Calculated formation energy, mean nearest-neighbour distance and density of crystals of space group P6_3/mmc

The table lists the formation energy, mean nearest-neighbour distance and density of 8 crystals of space group P6_3/mmc, calculated with PBE in GPAW 26.7.0. The mean atomic mass column follows directly from each formula.

```
crystal,formation energy (eV/atom),mean nearest-neighbour distance (Å),density (g/cm³),mean atomic mass (u)
SrZrTe3,-1.03,3.09,5.5,112.33
LiHg3,-0.21,3.02,11.3,152.18
ScInSe3,-0.97,2.68,4.8,79.34
Al3Ag,0.17,2.66,4.2,47.20
HfFe2,-0.34,2.60,11.2,96.73
Al3Ru2,-0.18,2.46,5.9,56.62
Ru2P3,-0.09,2.38,6.4,59.01
YAlO3,-3.23,1.95,4.5,32.78
```

Formation energy ranges from −3.23 eV/atom for YAlO3 to 0.17 eV/atom for Al3Ag. Here formation energy and mean atomic mass vary without a clear connection.